**Width of the top valence band, volume per atom, shortest interatomic distance and band gap across crystals that contain sodium**

This entry covers 9 crystals that contain sodium. Their width of the top valence band, volume per atom, shortest interatomic distance and band gap come from PBEsol calculations run in the unnamed plane-wave code. As a rule, PBEsol gives band gaps that are somewhat smaller than the measured ones.

| crystal | structure | top valence band width (eV) | volume per atom (Å³) | shortest distance (Å) | band gap (eV) |
|---|---|---|---|---|---|
| NaAuO2 | C2/m | 0.9 | 13.42 | 2.009 | 1.2 |
| Na2S | P-3m1 | 1.6 | 21.66 | 2.694 | 1.3 |
| NaRhS2O8 | C2/m | 0.5 | 12.25 | 1.446 | 1.4 |
| Na2Te | antifluorite | 0.8 | 31.70 | 3.138 | 2.0 |
| Na2S | antifluorite | 0.6 | 22.90 | 2.815 | 2.4 |
| NaOH | P2_1/m | 1.0 | 10.41 | 0.974 | 3.0 |
| NaI | rock salt | 1.0 | 32.80 | 3.201 | 3.6 |
| NaCl | rock salt | 0.8 | 21.97 | 2.801 | 5.0 |
| NaF | rock salt | 0.6 | 12.40 | 2.315 | 6.2 |

Of all the crystals listed, Na2S (P-3m1) comes out with the largest width of the top valence band (1.6 eV), while NaRhS2O8 has the smallest (0.5 eV). No clear link between the width of the top valence band and the band gap shows up in these results.